The table below lists the band gap, electron affinity and ionisation energy of 10 films with (110) faces. All values were calculated with HSE06@PBE in GPAW 26.7.0. These calculations did not relax the structures themselves. The structures had already been relaxed with LDA.

```
crystal      crystal structure                     film  band gap (eV)  electron affinity (eV)  ionisation energy (eV)
GaPO4(110)              C222_1                   14.5 Å          6.215                     3.6                   9.849
NbBO4(110)            I4_1/amd                    6.5 Å          4.844                     4.2                   9.045
SrF2(110)             fluorite                    6.0 Å          7.240                     0.8                   8.033
Ta2O5(110)                Cmmm                    7.3 Å          4.674                     3.1                   7.791
MgO(110)           zinc blende                    6.4 Å          4.559                     2.4                   6.916
CdO(110)                     –  14 Å, Cd at the surface          1.018                     5.8                   6.805
ZrHfO4(110)             I4_1/a                    5.3 Å          4.700                     1.5                   6.209
AlN(110)           zinc blende                    4.6 Å          2.902                     3.1                   6.039
CaO(110)             rock salt                   13.3 Å          3.654                     1.2                   4.850
SrO(110)             rock salt                    7.2 Å          3.180                     1.2                   4.340
```

In this table, a higher ionisation energy mostly comes with a larger band gap. We should read this as a tendency, since not every pair of crystals follows it. One exception is given by CdO(110) and CaO(110), with values of ionisation energy of 6.805 eV and 4.850 eV and values of band gap of 1.018 eV and 3.654 eV. Here the crystal with the higher ionisation energy, CdO(110), has the smaller band gap. Among these crystals, the band gap is largest for SrF2(110), where it reaches 7.240 eV. It is smallest for CdO(110), at 1.018 eV. MgO(110) and CdO(110) have nearly the same ionisation energy, 6.916 eV and 6.805 eV, but their band gap differs clearly: 4.559 eV against 1.018 eV.